For 17 crystals of two elements, the volume per atom, density and formation energy were calculated with PBEsol using VASP. The results are tabulated below.

```
crystal   structure  volume per atom (Å³)  density (g/cm³)  formation energy (eV/atom)
GaNi2      P6_3/mmc                 11.38             9.10                      -0.366
VCu2           Immm                 11.84             8.32                       0.124
V7Mn         I4/mmm                 12.51             6.83                      -0.091
RhRu4          R-3m                 13.40            12.57                       0.084
Ru3Ge    Cu3Au type                 13.62            11.46                       0.225
Al4Ni          I4/m                 14.33             3.86                      -0.177
AlW2           Fmmm                 15.37            14.22                       0.025
W5Mo           Cmmm                 15.66            17.94                      -0.004
NiSn      CsCl type                 15.71             9.37                      -0.047
Ti3Al        I4/mmm                 16.16             4.38                      -0.259
MgAl7         P-6m2                 16.88             2.62                       0.027
NdGa3    Cu3Au type                 19.32             7.59                      -0.552
Mg2Sc      P6_3/mmc                 23.13             2.24                       0.027
LuMg2      P6_3/mmc                 24.66             5.02                       0.041
GeSn3         I-42d                 24.71             7.20                       0.035
Ge3Pb          Cmcm                 27.39             6.44                       0.172
Mg3Bi2        Pn-3m                 30.88             5.28                      -0.104
```

No clear tendency linked the density to the formation energy among these crystals.